Calculated net spin moments per atom for a set of crystals of space group P2_1

The table lists the net spin moments per atom of 10 crystals of space group P2_1, calculated at the r2SCAN level with VASP 6.6.1. All calculations were performed on structures previously relaxed at the PBE+U level. Values of the mean atomic mass follow from the formula of each crystal and are not calculation results.

| crystal | mean atomic mass (u) | net moment per atom (μB) |
|---|---|---|
| Li2V2NiO7 | 24 | 0.17 |
| Ca2Al3NiO8 | 25 | 0.21 |
| NaScCrO4 | 26 | 0.29 |
| Sr2Al3NiO8 | 32 | 0.21 |
| LaMnF7 | 36 | 0.33 |
| Ba2Al3NiO8 | 39 | 0.21 |
| MnAgOF3 | 39 | 0.50 |
| FeI2O6 | 45 | 0.00 |
| CrFe2Pb3O8 | 65 | 0.86 |
| TaVBi3O9 | 72 | 0.07 |

The largest net spin moment per atom in the table, 0.86 μB, belongs to CrFe2Pb3O8, and the smallest, 0.00 μB, to FeI2O6. No consistent trend connects the net spin moment per atom with the mean atomic mass in the present data.